This table gives calculated formation energy, density and mean nearest-neighbour distance for 10 crystals of space group I4/mcm. The method is r2SCAN, and the program is VASP. Mean atomic masses are given by the formula of each crystal and are not results of the calculations.

| crystal | mean atomic mass (u) | formation energy (eV/atom) | density (g/cm³) | mean nearest-neighbour distance (Å) |
|---|---|---|---|---|
| KHF2 | 20 | -2.438 | 2.46 | 1.5382 |
| ZnSnO3 | 46 | -1.416 | 6.55 | 2.0604 |
| TiV4Si3 | 42 | -0.585 | 5.27 | 2.4560 |
| GaPt3 | 164 | -0.479 | 18.12 | 2.6024 |
| Ti2Ir | 96 | -0.656 | 9.39 | 2.6324 |
| CoSn2 | 99 | 0.096 | 9.09 | 2.7161 |
| TiSb2 | 97 | -0.421 | 7.43 | 2.8848 |
| KSn2Br5 | 85 | -1.254 | 4.33 | 2.8891 |
| RhPb2 | 172 | -0.114 | 12.87 | 2.9120 |
| Cs3MgBr5 | 91 | -2.066 | 3.75 | 3.0132 |

The mean atomic mass and the formation energy tend to rise together: a higher mean atomic mass usually comes with a higher formation energy. Cs3MgBr5 and TiV4Si3 go against the tendency. With 91 u against 42 u, the mean atomic mass of Cs3MgBr5 is higher, while its formation energy, -2.066 eV/atom, is lower than that of TiV4Si3, -0.585 eV/atom. CoSn2 has the highest formation energy in the table, 0.096 eV/atom, and KHF2 has the lowest, at -2.438 eV/atom.